Here are 20 crystals that contain manganese with their Debye temperature, volume per atom and maximum zone-centre phonon frequency without LO shift. The values were calculated with MACE-MPA-0, using MACE.

```
crystal               elastic Debye temperature (K)  volume per atom (Å³)  max. phonon at Γ, no LO shift (cm⁻¹)
MnCu3 (Pmmm)                                 343.46                 12.61                                231.78
MnAsS (Pnma)                                 182.23                 20.80                                290.69
NbVMn (Imma)                                 443.90                 14.41                                273.92
Mn2CdTe3 (P-6m2)                             156.84                 26.13                                151.59
MnZnPd4 (P2_1/m)                             289.35                 15.11                                209.23
MnSbO3 (R3m)                                 342.76                 13.27                                563.77
MnCoRh6 (P-6m2)                              417.48                 13.70                                227.12
Mn2NCl (P-4m2)                               295.39                 15.02                                558.53
MnAl5Co2Ni2 (P4/mmm)                         540.35                 12.05                                346.99
Mn5Fe3 (I4/mmm)                              489.49                 10.78                                154.94
Mn2BeSeS2 (P3m1)                             236.15                 19.92                                497.93
MgMn2Ir (Ama2)                               284.32                 14.64                                349.06
MnCuHg2 (P4/mmm)                             167.45                 17.66                                158.23
La4MnFe3Si4 (P-4m2)                          257.94                 19.81                                339.11
MnFeNi2 (C2/m)                               469.13                 11.44                                251.38
MnNiF6 (R-3)                                 465.30                 12.23                                585.04
MnCoCuPd (Pmm2)                              383.41                 13.24                                225.70
MnCu2PbS4 (I-42m)                            161.28                 20.94                                311.11
YNbMn2O6 (Cc)                                317.90                 14.21                                662.33
MnFe2Ni5 (C222)                              481.42                 11.46                                275.77
```

Of the crystals in the table, MnAl5Co2Ni2 has the highest Debye temperature (540.35 K) and Mn2CdTe3 the lowest Debye temperature (156.84 K). As a rough guide, the crystals whose volume per atom is larger are mostly the ones whose Debye temperature is lower. An example that does not fit is NbVMn, whose volume per atom of 14.41 Å³ is larger than the 12.61 Å³ of MnCu3, while its Debye temperature, at 443.90 K, is higher than the 343.46 K of MnCu3.